Here we look at 12 crystals of three elements. Their longitudinal speed of sound and maximum zone-centre phonon frequency without LO shift, given in the table, come from calculations with SCAN carried out in VASP 6.6.1.

```
crystal,structure,longitudinal speed of sound (km/s),"max. phonon at Γ, no LO shift (cm⁻¹)"
MgTiO3,cubic perovskite,9.674,653
GaB3P4,P-43m,9.110,722
YAlO3,R32,7.924,721
Al4As3P,P-43m,6.400,400
Al3SbAs2,P3m1,5.550,382
Al2SbAs,P-4m2,5.353,369
BaTiS3,R3m,5.292,327
Al4Sb3As,I-42m,5.099,356
NaLi2As,Heusler,4.958,335
YRuBi,half-Heusler,4.034,151
Ba3SeS2,P-6m2,4.016,234
Pb2SeS,P4/mmm,3.548,88
```

Of all the crystals in the table, MgTiO3 has the highest longitudinal speed of sound, 9.674 km/s, and Pb2SeS the lowest, 3.548 km/s. If we order the crystals by longitudinal speed of sound, the maximum zone-centre phonon frequency without LO shift mostly increases along the list, so a higher longitudinal speed of sound tends to come with a higher maximum zone-centre phonon frequency without LO shift. MgTiO3 and GaB3P4 go against this tendency. MgTiO3 has the higher longitudinal speed of sound (9.674 km/s against 9.110 km/s), yet its maximum zone-centre phonon frequency without LO shift is lower: 653 cm⁻¹ against 722 cm⁻¹. Among the crystals, 3 contain sulfur. Their mean longitudinal speed of sound is 4.285 km/s, against 6.456 km/s for the others.